# Densities of states near the Fermi level for crystals of four elements

We calculated the densities of states near the Fermi level for 15 crystals of four elements with PBEsol in CP2K 2026.2, and the results are listed below. Keep in mind that the structures were first relaxed with r2SCAN, and only then were the values calculated with another method. The mean atomic mass in the table is not a result of the calculations. It follows directly from the chemical formula.

| crystal | structure | DOS within 0.2 eV of the Fermi level (states/eV per atom) | mean atomic mass (u) |
|---|---|---|---|
| Ba2CuCl2O2 | I4/mmm | 0.13 | 63.0 |
| Ba2TiNbO6 | P4/mmm | 0.21 | 51.1 |
| CoNiSi3Ge | R3m | 0.21 | 45.8 |
| SrCu4CS | P-6m2 | 0.25 | 55.1 |
| TiNbSi3Ge | C2 | 0.27 | 49.6 |
| TiTaVSi6 | P2 | 0.29 | 49.8 |
| TlMo2BiO6 | Pmm2 | 0.30 | 70.1 |
| ZrPdTe2S2 | P2/m | 0.33 | 86.2 |
| Al4CoPtRh2 | Cmmm | 0.36 | 71.0 |
| AlRuBi2O6 | P4/mmm | 0.37 | 64.2 |
| CrWSbO | P4/nmm | 0.38 | 93.4 |
| HfTiSiC | R3m | 0.41 | 66.6 |
| HfW2CN2 | P3m1 | 0.43 | 97.7 |
| Zr3Ti3SiGe2 | P-62m | 0.63 | 65.6 |
| TiTaCo3Ru3 | P-4m2 | 1.21 | 88.6 |

As a general tendency, the mean atomic mass is higher where the density of states near the Fermi level is higher. Here is one case that does not fit: the density of states near the Fermi level is 0.27 states/eV per atom for TiNbSi3Ge and 0.13 states/eV per atom for Ba2CuCl2O2, while the mean atomic mass is 49.6 u for TiNbSi3Ge and 63.0 u for Ba2CuCl2O2, so TiNbSi3Ge has the lower mean atomic mass of the two. The highest density of states near the Fermi level belongs to TiTaCo3Ru3 (1.21 states/eV per atom), and the lowest to Ba2CuCl2O2 (0.13 states/eV per atom).